The table below lists the ionisation energy, electron affinity and minimum direct gap of 11 films with (010) faces, all calculated with HSEsol in VASP 6.6.1. Keep in mind that the geometries come from a PBEsol relaxation carried out beforehand.

```
crystal	crystal structure	film	ionisation energy (eV)	electron affinity (eV)	minimum direct gap (eV)
AgAuSe2(010)	–	8 Å, Ag at the surface	4.97	4.3	0.69
PbTe(010)	–	8 Å, Te at the surface	5.05	4.1	0.93
SnPb2S3(010)	Immm	8.8 Å	4.43	3.4	1.00
InTe(010)	C2/m	8.8 Å	5.37	4.4	1.14
RbHfAgTe3(010)	P2_1/m	8.3 Å	5.16	3.3	1.90
Pb3SeS2(010)	Immm	6.0 Å	4.81	2.8	1.96
Ge2SeS(010)	Cm	3.8 Å	5.45	3.8	2.07
Ga3AlN4(010)	Cm	6.3 Å	6.74	3.4	3.32
SiGeN2O(010)	Cm	8.9 Å	7.52	4.2	3.45
HfO2(010)	P2_12_12	10.3 Å	5.26	1.6	3.70
Ca2ClF3(010)	–	7 Å, Cl at the surface	9.10	1.6	7.51
```

The minimum direct gap is largest for Ca2ClF3(010), at 7.51 eV, and smallest for AgAuSe2(010), at 0.69 eV. Compare the ionisation energy with the minimum direct gap: where one is higher, the other is usually larger too.

A counterexample is found in AgAuSe2(010) and SnPb2S3(010): 4.97 eV against 4.43 eV in ionisation energy, so AgAuSe2(010) has the higher ionisation energy, but 0.69 eV against 1.00 eV in minimum direct gap, so its minimum direct gap is smaller. PbTe(010) and Pb3SeS2(010) likewise do not follow the pattern, because PbTe(010) combines the higher ionisation energy (5.05 eV versus 4.81 eV) with a minimum direct gap that is smaller (0.93 eV versus 1.96 eV).